The table lists the maximum gap near the Fermi level and outward shift of the neighbours of 12 potassium vacancies, calculated with r2SCAN in the unnamed plane-wave code.

```
crystal    crystal structure                                                              defect  max. gap near the Fermi level (eV)  mean outward shift of neighbours (Å)
KBe2BO3F2                R32                                         K vacancy, cell of 35 atoms                                 7.2                                  0.17
KCl                     Immm  K vacancy, −1% biaxial strain in the (110) plane, cell of 31 atoms                                 5.9                                  0.10
K2WO4                   C2/m                           K vacancy (site 2 of 2), cell of 27 atoms                                 5.2                                  0.08
KZnF3       cubic perovskite                                         K vacancy, cell of 34 atoms                                 4.8                                  0.08
KFeSe2                  C2/c                                         K vacancy, cell of 31 atoms                                 1.0                                  0.05
KNbO3                   P4mm                                         K vacancy, cell of 29 atoms                                 1.9                                  0.03
KTaO3       cubic perovskite                                         K vacancy, cell of 39 atoms                                 2.7                                  0.03
K3TaO8                 I-42m                           K vacancy (4-fold site), cell of 23 atoms                                 3.9                                  0.02
K2GeAs2                 Ibam                                         K vacancy, cell of 29 atoms                                 1.2                                  0.02
KLaZnH6                 P3m1                                         K vacancy, cell of 53 atoms                                 1.9                                  0.00
K2BaSi4                 Ima2                          K vacancy (10-fold site), cell of 27 atoms                                 1.5                                 -0.05
K2Ga3                 I4/mmm                          K vacancy (16-fold site), cell of 29 atoms                                 0.5                                 -0.10
```

A larger maximum gap near the Fermi level tends to accompany a larger outward shift of the neighbours, though not in every case. The K vacancy in K3TaO8 departs from this tendency: its maximum gap near the Fermi level is larger than that of the K vacancy in KFeSe2 (3.9 eV against 1.0 eV), yet its outward shift of the neighbours is smaller (0.02 Å against 0.05 Å). The maximum gap near the Fermi level is largest for the K vacancy in KBe2BO3F2, at 7.2 eV, and smallest for the K vacancy in K2Ga3, at 0.5 eV.